The following table gives calculated values of lattice parameter a and effective electron mass for 7 crystals of space group P4/mmm. All values were obtained with PBE+D3 in SIESTA.

```
crystal    a (Å)  electron mass (mₑ)
K2SnPbBr6   5.85                0.15
CsRbF2      4.17                0.44
CsAgF2      3.96                0.46
CsKF2       4.10                0.48
CsNaF2      4.00                0.53
CsLiZnF4    4.10                0.53
BaSrO4      3.71                0.56
```

In general, the effective electron mass decreases as the lattice parameter a increases, although the correspondence is not strict. CsLiZnF4 departs from this trend. Its lattice parameter a is larger than that of CsAgF2 (4.10 Å against 3.96 Å), yet its effective electron mass is larger (0.53 mₑ against 0.46 mₑ). Within this set, the largest effective electron mass belongs to BaSrO4 (0.56 mₑ), while the smallest effective electron mass is found for K2SnPbBr6 (0.15 mₑ).